### Crystals of space group P3m1: calculated density, mean nearest-neighbour distance and Fermi velocity

We report the density, mean nearest-neighbour distance and Fermi velocity of 10 crystals of space group P3m1, calculated at the r2SCAN level with VASP.

```
crystal,density (g/cm³),mean nearest-neighbour distance (Å),mean Fermi velocity (×10⁵ m/s)
NbWMo,12.6,2.764,8.02
Ag2PdSn,9.8,2.782,7.24
InNiAg2,9.5,2.689,5.77
NiTeSe,7.1,2.471,5.39
RuPbAsP,7.1,2.419,5.09
NbGeSnC,6.6,2.223,3.93
TaSn2B,8.5,2.430,3.09
ScBAs2,4.7,2.224,2.75
TiMoCN,6.8,2.143,2.67
ZrWC,11.0,2.196,2.20
```

The Fermi velocity and the mean nearest-neighbour distance broadly rise together: where the Fermi velocity is higher, the mean nearest-neighbour distance is mostly larger. NbWMo and Ag2PdSn go against this trend: NbWMo has the higher Fermi velocity of the two (8.02 ×10⁵ m/s against 7.24 ×10⁵ m/s), yet its mean nearest-neighbour distance is smaller (2.764 Å against 2.782 Å).